Crystals with the Heusler structure: density and lattice parameter a

In this section we turn to 16 crystals with the Heusler structure, whose density and lattice parameter a were calculated with SevenNet-l3i5 using SevenNet 0.13.0 and are set out in the table below. The mean atomic mass in the table is not a result of the calculations but follows directly from the chemical formula.

```
crystal,density (g/cm³),a (Å),mean atomic mass (u)
LiMg2Ag,3.6,6.6871,40.9
Al2CoRu,7.0,5.8730,53.5
MnCo2Ge,8.6,5.7345,61.4
GaFe2Ru,8.9,5.9410,70.6
AlNiRu2,9.2,5.9214,72.0
InFeCo2,9.0,5.9813,72.1
NiCu2Sb,8.9,6.1115,76.9
TaAlCo2,10.2,5.9554,81.4
Mg2PdPt,9.1,6.3567,87.5
LaInCu2,7.7,6.8861,95.2
CsNa2Bi,4.6,8.2443,97.0
MnPd2Sb,9.5,6.4717,97.4
ScTaRu2,11.0,6.3713,107.0
LiLu2Pt,11.2,6.8879,138.0
LaInAu2,11.3,7.2531,161.9
Ta2OsMo,16.3,6.4124,162.0
```

Among these crystals the density is highest for Ta2OsMo, at 16.3 g/cm³, and lowest for LiMg2Ag, at 3.6 g/cm³. A tendency can be seen between the two properties, in that a higher mean atomic mass usually comes with a higher density. The tendency does not hold everywhere. Compared with AlNiRu2, CsNa2Bi has the higher mean atomic mass (97.0 u against 72.0 u) but a density that is lower, 4.6 g/cm³ against 9.2 g/cm³. The lower density of CsNa2Bi may seem surprising, given that its atoms are heavier than those of AlNiRu2. The explanation lies wholly in the volume per atom, which is 35.022 Å³ for CsNa2Bi and only 12.976 Å³ for AlNiRu2, and density is the mean atomic mass divided by this volume. The comparison of LaInCu2 with InFeCo2 also runs against the trend. With a mean atomic mass of 95.2 u, LaInCu2 exceeds the 72.1 u of InFeCo2 and thus has the higher mean atomic mass, but its density (7.7 g/cm³) is lower than the value of 9.0 g/cm³ obtained for InFeCo2. That LaInCu2 is less dense than InFeCo2 despite its heavier atoms follows from the room those atoms occupy. The volume per atom is 20.408 Å³ for LaInCu2, compared with 13.374 Å³ for InFeCo2, and because density equals mean atomic mass over volume per atom, this is the whole reason. Among the 3 crystals that contain tantalum, the density is 12.5 g/cm³ on average, while the remaining crystals give a mean of 8.4 g/cm³.